Included here are 9 tellurium-doped crystals, each with its change in volume per atom, distance to the site's neighbours and maximum gap near the Fermi level. The calculations were carried out in the unnamed plane-wave code at the r2SCAN level.

```
crystal	crystal structure	defect	change in volume (%)	mean distance to neighbours (Å)	max. gap near the Fermi level (eV)
PtN2	Pa-3	Te-doped, cell of 24 atoms	4.887	2.2436	0.639
WO3	P6/mmm	Te-doped, cell of 24 atoms	-0.760	1.9047	1.027
SiO2	I-42d	Te-doped, cell of 24 atoms	1.973	1.9566	4.505
GeO2	Pbcn	Te-doped, cell of 24 atoms	6.755	2.1042	1.689
K3I2Cl	P-3m1	Te-doped, cell of 24 atoms	0.116	3.5363	3.275
In2O3	R-3c	Te-doped, cell of 40 atoms	1.694	2.1915	1.172
Al2AsP	Pm	Te-doped, cell of 48 atoms	0.712	2.6656	1.613
HfO2	P4_2/nmc	Te-doped, cell of 48 atoms	0.788	2.1503	3.807
Ta2O5	C2/c	Te-doped, cell of 28 atoms	0.897	2.0509	1.744
```

There is no discernible trend connecting distance to the site's neighbours with change in volume per atom in this set. At 6.755 %, the change in volume per atom of Te-doped GeO2 is the largest in the table, whereas that of Te-doped WO3, at -0.760 %, is the smallest.